**Calculated maximum shift of a host atom and outward shift of the neighbours for oxygen vacancies**

We look at 17 oxygen vacancies. Their maximum shift of a host atom and outward shift of the neighbours were calculated with PBEsol. The code was the unnamed code.

<table>
<tr><th>crystal</th><th>crystal structure</th><th>defect</th><th>max. shift of a host atom (Å)</th><th>mean outward shift of neighbours (Å)</th></tr>
<tr><td>LaCe2O3</td><td>P-3m1</td><td>O vacancy (next to 6 Ce), cell of 23 atoms</td><td>0.028</td><td>0.03</td></tr>
<tr><td>Sc3AlO6</td><td>R3</td><td>O vacancy (site 2 of 2), cell of 39 atoms</td><td>0.042</td><td>0.02</td></tr>
<tr><td>YAlO3</td><td>Imma</td><td>O vacancy (5-fold site), cell of 39 atoms</td><td>0.043</td><td>0.00</td></tr>
<tr><td>ZrO2</td><td>P4_2/mnm</td><td>O vacancy, cell of 23 atoms</td><td>0.053</td><td>0.01</td></tr>
<tr><td>Gd2O3</td><td>P-3m1</td><td>O vacancy (6-fold site), cell of 29 atoms</td><td>0.064</td><td>0.06</td></tr>
<tr><td>RuO2</td><td>Pa-3</td><td>O vacancy, cell of 23 atoms</td><td>0.066</td><td>0.04</td></tr>
<tr><td>ZnO</td><td>rock salt</td><td>O vacancy, cell of 53 atoms</td><td>0.067</td><td>-0.07</td></tr>
<tr><td>Zn2Cd3O5</td><td>R-3m</td><td>O vacancy (site 2 of 3), cell of 29 atoms</td><td>0.122</td><td>-0.01</td></tr>
<tr><td>Mg2ZnO3</td><td>P-3m1</td><td>O vacancy (next to 3 Mg and 3 Zn), cell of 23 atoms</td><td>0.138</td><td>-0.04</td></tr>
<tr><td>Ni8CO</td><td>P4/mmm</td><td>O vacancy, cell of 39 atoms</td><td>0.140</td><td>-0.13</td></tr>
<tr><td>Ba2NbFeO6</td><td>P4/mmm</td><td>O vacancy (next to 1 Fe and 1 Nb), cell of 29 atoms</td><td>0.164</td><td>0.00</td></tr>
<tr><td>Ga4InCu3O8</td><td>Pmm2</td><td>O vacancy (site 2 of 4), cell of 31 atoms</td><td>0.173</td><td>-0.05</td></tr>
<tr><td>Al2O3</td><td>C2/m</td><td>O vacancy (site 2 of 3), cell of 29 atoms</td><td>0.201</td><td>-0.03</td></tr>
<tr><td>BaHgO2</td><td>R-3m</td><td>O vacancy, cell of 27 atoms</td><td>0.228</td><td>-0.23</td></tr>
<tr><td>LiRuBi2O6</td><td>P2_1/c</td><td>O vacancy (4-fold site), cell of 39 atoms</td><td>0.281</td><td>0.04</td></tr>
<tr><td>Nb2O5</td><td>–</td><td>O vacancy (site 4 of 5), sheet, cell of 27 atoms</td><td>0.376</td><td>0.37</td></tr>
<tr><td>Na6WSnO8</td><td>P2</td><td>O vacancy (site 4 of 4), cell of 31 atoms</td><td>0.390</td><td>0.09</td></tr>
</table>

The largest outward shift of the neighbours in the table belongs to the O vacancy in Nb2O5. The smallest belongs to the O vacancy in BaHgO2. Knowing the maximum shift of a host atom of a crystal here does not help to guess its outward shift of the neighbours.